**Films with (010) faces that contain oxygen: minimum direct gap, electron affinity, ionisation energy and surface energy**

Below are r2SCAN results for 9 films with (010) faces that contain oxygen. The calculations were run in GPAW and give the minimum direct gap, electron affinity, ionisation energy and surface energy of each crystal.

```
crystal         crystal structure    film  minimum direct gap (eV)  electron affinity (eV)  ionisation energy (eV)  surface energy (J/m²)
GeSnO4(010)                  Cmmm  13.3 Å                      1.6                   6.180                   7.752                  1.286
TiSiO4(010)                  Cmmm   6.3 Å                      1.9                   6.158                   8.040                  0.913
V2O5(010)                    Pmmn  17.4 Å                      1.7                   5.650                   6.905                  0.757
ZrHfTi2O8(010)               Imm2  10.1 Å                      2.2                   5.249                   7.423                  1.019
NaNO2(010)                   Imm2   5.4 Å                      2.9                   3.744                   6.682                  0.416
HfO2(010)                  Pca2_1   5.0 Å                      4.2                   3.447                   7.506                  1.971
Na2SeO4(010)                 Fddd  12.9 Å                      4.0                   3.317                   7.348                  0.442
Ca2PbO4(010)                 Pbam   9.7 Å                      2.3                   3.209                   5.305                  1.216
Y2O3(010)                    Pccn  12.1 Å                      2.9                   1.548                   4.241                  0.649
```

- The minimum direct gap of HfO2(010) is the largest in this set, at 4.2 eV. At the other end, GeSnO4(010) has a minimum direct gap of 1.6 eV.
- Crystals with a larger electron affinity tend to have a smaller minimum direct gap. The trend is not strict.
- HfO2(010) and Y2O3(010) run against this trend. HfO2(010) has the larger electron affinity (3.447 eV against 1.548 eV). Yet its minimum direct gap is larger, at 4.2 eV against 2.9 eV.